Crystals of two elements: density, formation energy and maximum zone-centre phonon frequency without LO shift

Each row gives the calculated density, formation energy and maximum zone-centre phonon frequency without LO shift of one of 13 crystals of two elements (rev-vdW-DF2, VASP 6.6.1).

```
crystal            density (g/cm³)  formation energy (eV/atom)  max. phonon at Γ, no LO shift (cm⁻¹)
TiS2 (CdI2 type)               3.3                       −1.48                                   367
ZnCl2 (CdI2 type)              3.6                       −1.24                                   251
TiSe2 (CdI2 type)              5.3                       −1.15                                   297
AlN (P-6m2)                    2.9                       −1.12                                   847
BeS (P-3m1)                    2.2                       −1.09                                   584
TiTe2 (CdI2 type)              6.3                       −0.72                                   266
PdO2 (CdI2 type)               6.7                       −0.52                                   567
GeS (Pnma)                     4.2                       −0.40                                   314
GeS (R3m)                      4.3                       −0.36                                   192
FeI2 (CdI2 type)               5.6                       −0.36                                   180
SnTe2 (CdI2 type)              6.6                       −0.14                                   139
ReTe2 (Pa-3)                  10.5                        0.25                                   177
CuW (CsCl type)               14.9                        0.62                                   201
```

The maximum zone-centre phonon frequency without LO shift ranges from 139 cm⁻¹ for SnTe2 to 847 cm⁻¹ for AlN. The formation energy mostly falls as the maximum zone-centre phonon frequency without LO shift rises: a higher maximum zone-centre phonon frequency without LO shift tends to come with a lower formation energy. The trend fails for PdO2 against ZnCl2. With the higher maximum zone-centre phonon frequency without LO shift (567 cm⁻¹ against 251 cm⁻¹), PdO2 has the higher formation energy (−0.52 eV/atom against −1.24 eV/atom).